Results for crystals of space group P2/m: shear modulus and volume per atom

Calculations with PET-OMAD-S in UPET gave the shear modulus and volume per atom of the 11 crystals of space group P2/m shown below. The mean atomic mass is not a computed result. It follows from the chemical formula.

```
crystal	shear modulus (GPa)	mean atomic mass (u)	volume per atom (Å³)
Li2ScTaTe4	27.63	94	23.15
TaW3Si8	156.35	80	13.61
Li2ScTaSe4	34.94	69	18.66
YAlIn2N4	93.54	50	12.04
Li2ScTaS4	42.22	46	16.28
BaCaMg4As4	32.47	57	24.81
Li2YSbTe2Se2	22.69	80	25.17
HfTa2NbC4	158.57	85	11.24
YSc5N6	152.21	33	11.67
TaW3O8	126.53	72	11.15
Sc2AlGaN4	124.83	30	10.01
```

HfTa2NbC4 shows the highest shear modulus of the set, 158.57 GPa, and Li2YSbTe2Se2 the lowest, 22.69 GPa. The volume per atom and the shear modulus broadly move in opposite directions across the table. TaW3Si8 and Sc2AlGaN4 depart from this. TaW3Si8 has the larger volume per atom (13.61 Å³ against 10.01 Å³), yet its shear modulus is higher (156.35 GPa against 124.83 GPa). For the 4 entries that contain lithium, the mean shear modulus comes to 31.87 GPa. For the rest it is 120.64 GPa.